The table lists Young's modulus, mean nearest-neighbour distance, formation energy and Debye temperature for 10 crystals that contain nitrogen, calculated at the PET-OMat-S level with UPET 0.3.1.

| crystal | Young's modulus (GPa) | mean nearest-neighbour distance (Å) | formation energy (eV/atom) | elastic Debye temperature (K) |
|---|---|---|---|---|
| Sc2ZrN3 (P-3m1) | 373 | 2.26 | −1.9559 | 785.20 |
| TaN (WC type) | 538 | 2.24 | −1.1951 | 570.25 |
| ZrHf2WN4 (P2/m) | 297 | 2.23 | −1.3461 | 443.46 |
| Y2Sc4GaInN8 (Fmm2) | 237 | 2.21 | −1.3326 | 595.38 |
| ZrNb4N5 (C2/m) | 280 | 2.20 | −1.1167 | 546.74 |
| HfTi5Cr2N8 (I4/mmm) | 342 | 2.07 | −1.4358 | 693.58 |
| Al2PN (Ima2) | 155 | 2.05 | −0.7263 | 636.49 |
| ScAlGa2N4 (Pm) | 206 | 1.94 | −0.9902 | 604.11 |
| Si5GeP2N6 (Pm) | 180 | 1.82 | −0.5994 | 655.82 |
| InB2N3 (P3m1) | 254 | 1.63 | −0.0974 | 673.35 |

The formation energy of InB2N3, −0.0974 eV/atom, is the highest formation energy listed, while that of Sc2ZrN3, −1.9559 eV/atom, is the lowest formation energy. In general, the formation energy is lower where the mean nearest-neighbour distance is larger. Compare TaN with HfTi5Cr2N8: the mean nearest-neighbour distance is 2.24 Å against 2.07 Å, while the formation energy is −1.1951 eV/atom against −1.4358 eV/atom, so the formation energy of TaN is higher despite its larger mean nearest-neighbour distance. A close mean nearest-neighbour distance, 2.26 Å against 2.24 Å, does not give Sc2ZrN3 and TaN a close formation energy, which is −1.9559 eV/atom against −1.1951 eV/atom. For the 3 crystals that contain zirconium, the mean formation energy comes to −1.4729 eV/atom, while the other crystals give −0.9110 eV/atom.